**Density, formation energy and volume per atom of crystals of space group R-3c**

The table lists the density, formation energy and volume per atom of 11 crystals of space group R-3c, calculated with PBE in SIESTA. The formula alone sets the mean atomic mass, so this column is not a calculated result.

| crystal | mean atomic mass (u) | density (g/cm³) | formation energy (eV/atom) | volume per atom (Å³) |
|---|---|---|---|---|
| Y2O3 | 45.16 | 5.06 | -3.617 | 14.807 |
| ScCoO3 | 30.38 | 5.22 | -2.203 | 9.656 |
| Zr3N2 | 60.34 | 6.86 | -1.605 | 14.600 |
| Cu5W | 83.60 | 10.94 | 0.335 | 12.691 |
| CaCO3 | 20.02 | 2.63 | -2.392 | 12.643 |
| TaCu5 | 83.11 | 10.60 | 0.141 | 13.024 |
| Au2PdSn3 | 142.75 | 10.43 | -0.236 | 22.734 |
| Cu5Mo | 68.95 | 9.04 | 0.284 | 12.660 |
| ZnCO3 | 25.08 | 4.28 | -1.541 | 9.727 |
| CuAu2Sn3 | 135.60 | 10.03 | -0.060 | 22.446 |
| Ti2O3 | 28.75 | 4.52 | -2.958 | 10.571 |

Crystals with a higher density mostly have a higher formation energy as well. One exception is Y2O3 compared with CaCO3. Its density is higher (5.06 g/cm³ against 2.63 g/cm³), while its formation energy is lower (-3.617 eV/atom against -2.392 eV/atom). Averaged over the 5 crystals that contain oxygen, the formation energy is -2.542 eV/atom. The other crystals average -0.190 eV/atom.